## On the volume per atom and minimum direct gap of crystals of space group P3m1

Below are volume per atom and minimum direct gap of 17 crystals of space group P3m1, all computed with PBEsol using Quantum ESPRESSO 7.5.

\begin{tabular}{lrr}
\hline
crystal & volume per atom (Å³) & minimum direct gap (eV) \\
\hline
TiSi2GeO8 & 19.528 & 4.7 \\
LaAlO3 & 12.953 & 2.7 \\
Be3CdSeS3 & 17.194 & 2.1 \\
TiHgCO & 14.802 & 1.8 \\
LaYIn2O6 & 13.344 & 1.7 \\
BaBeSe2 & 28.445 & 1.5 \\
CdPbSe2 & 32.775 & 1.5 \\
KLiS2 & 23.370 & 1.3 \\
Al2Ga2AsP3 & 20.852 & 1.3 \\
Mg3Zn3Te5S & 28.670 & 1.3 \\
ZrGeC2 & 14.082 & 1.2 \\
MgZnGe2O4 & 13.916 & 0.9 \\
YScIn2N4 & 15.633 & 0.8 \\
ZnHgPbSe3 & 29.285 & 0.7 \\
B3BiAs2 & 15.709 & 0.7 \\
GaSb3N4 & 18.032 & 0.7 \\
Zn5CdO6 & 12.440 & 0.2 \\
\hline
\end{tabular}

The minimum direct gap and the volume per atom show no clear relation in this table. Averaged over the 4 crystals that contain selenium, the volume per atom is 26.925 Å³. For the rest it is 17.179 Å³. The largest volume per atom belongs to CdPbSe2 (32.775 Å³), the smallest to Zn5CdO6 (12.440 Å³).

Such calculations do not establish that each crystal can be made, and some of them exist only on paper.